# Debye temperature, Young's modulus and bulk modulus across a set of crystals that contain sulfur

The following table summarises calculated Debye temperature, Young's modulus and bulk modulus for 12 crystals that contain sulfur, obtained with MACE-MPA-0+D3(BJ) in MACE 0.3.16. The column for the mean atomic mass requires no calculation, as its values are determined by the chemical formula alone.

| crystal | structure | elastic Debye temperature (K) | mean atomic mass (u) | Young's modulus (GPa) | bulk modulus (GPa) |
|---|---|---|---|---|---|
| NaTaSO2 | P4/mmm | 495.08 | 53.6 | 202 | 142 |
| Lu4S5O | C2 | 251.24 | 87.6 | 80 | 88 |
| Lu4S5O | Cm | 245.11 | 87.6 | 77 | 82 |
| AlGa2InS6 | Cm | 347.34 | 47.4 | 83 | 73 |
| HfTiSn2S8 | C2/m | 299.90 | 60.0 | 75 | 59 |
| InAgTeS | P1 | 151.04 | 95.6 | 29 | 44 |
| Ge2SnS2O4 | P1 | 266.15 | 43.6 | 46 | 37 |
| Ga4Te2SeS | Pm | 222.82 | 80.6 | 51 | 35 |
| NaLiS2 | P-6m2 | 295.42 | 23.5 | 31 | 33 |
| B2S3 | P3_121 | 375.69 | 23.6 | 48 | 30 |
| Ge2SnS6 | C2 | 235.23 | 50.7 | 38 | 28 |
| Bi4Se3SCl4 | Pm | 142.32 | 103.9 | 28 | 26 |

The two ends of the range in bulk modulus are marked by NaTaSO2, with 142 GPa, and by Bi4Se3SCl4, with 26 GPa. The bulk modulus and the Young's modulus broadly rise together. Where the bulk modulus is higher, the Young's modulus is usually higher too. Comparing InAgTeS with B2S3 shows a departure from the tendency: InAgTeS has the higher bulk modulus (44 GPa versus 30 GPa) but the lower Young's modulus (29 GPa versus 48 GPa). Averaged over the 4 crystals that contain oxygen, the bulk modulus is 87 GPa, compared with 41 GPa for the others.

These calculations do not settle whether every crystal listed can be made, and some of them have so far existed only on paper.